# Table of lattice parameter b and volume per atom for crystals of space group Pmn2_1 that contain bismuth

Calculated lattice parameter b and volume per atom of 8 crystals of space group Pmn2_1 that contain bismuth (PET-OMAD-S, UPET 0.3.1). Mean atomic masses follow from the formulas, not from the calculations.

```
crystal    b (Å)  mean atomic mass (u)  volume per atom (Å³)
InCoAuBi    7.26                144.93                  19.9
InNi2Bi     6.43                110.30                  17.0
NbBiTe4     7.47                135.38                  30.3
WBiAs       6.87                155.91                  21.6
WBiP        6.68                141.26                  20.5
Cu2BiSbS4   6.07                 73.26                  20.6
Li3BiO4     5.67                 36.72                  11.9
InPd2Bi     6.26                134.16                  19.4
```

Of all entries, NbBiTe4 has the largest lattice parameter b and Li3BiO4 the smallest lattice parameter b, at 7.47 Å and 5.67 Å. On the whole, the lattice parameter b is larger where the mean atomic mass is higher. Compared with NbBiTe4, WBiAs has the higher mean atomic mass (155.91 u against 135.38 u), yet its lattice parameter b of 6.87 Å is smaller than the 7.47 Å of NbBiTe4.